# Maximum atomic spin moment and gap between filled and empty levels of point defects in crystals that contain gold

The table lists the maximum atomic spin moment and gap between filled and empty levels of 12 point defects in crystals that contain gold. All values were calculated with PBE in VASP.

```
crystal       crystal structure                                                                 defect  max. spin moment of an atom (μB)  gap between filled and empty levels (eV)
NaAuF4                   I4/mcm                                             Zn-doped, cell of 24 atoms                             0.198                                      0.00
NbAu3Se3S                   R3m                                             Mo-doped, cell of 32 atoms                             0.688                                      0.00
KAuCl4                   P2_1/c                                             Pt-doped, cell of 24 atoms                             0.479                                      0.00
KAuF4                    I4/mcm                                            K vacancy, cell of 23 atoms                             0.109                                      0.00
Na6CuAuO4                  Cmmm                             Na vacancy (site 3 of 4), cell of 47 atoms                             0.125                                      0.00
YAuO2                  P6_3/mmc    F-doped, −1.5% biaxial strain in the (0001) plane, cell of 32 atoms                             0.322                                      0.02
Au2BrCl                  I4_1md  Cl vacancy, −2.4% biaxial strain in the (001) plane, cell of 31 atoms                             0.125                                      0.08
CsAuCl3                  I4/mmm                                             Zn-doped, cell of 30 atoms                             0.393                                      0.15
Cs2Au2Br3Cl3               Fmm2                                             Te-doped, cell of 30 atoms                             0.310                                      0.23
AuBr                       Fddd                         6.25% S, +2% biaxial strain in the (110) plane                             0.378                                      0.34
Na5AuSO2                 P4/mmm                                             Pb-doped, cell of 36 atoms                             0.180                                      0.39
Au2O3                      Fdd2                                                                5.56% N                             0.581                                      0.84
```

No consistent relation between the gap between filled and empty levels and the maximum atomic spin moment appears in this set. Mo-doped NbAu3Se3S has the largest maximum atomic spin moment in the table, 0.688 μB. The K vacancy in KAuF4 has the smallest maximum atomic spin moment, 0.109 μB. Of the crystals listed, 3 contain sodium. Mean maximum atomic spin moment: 0.168 μB. Mean for the remainder: 0.376 μB.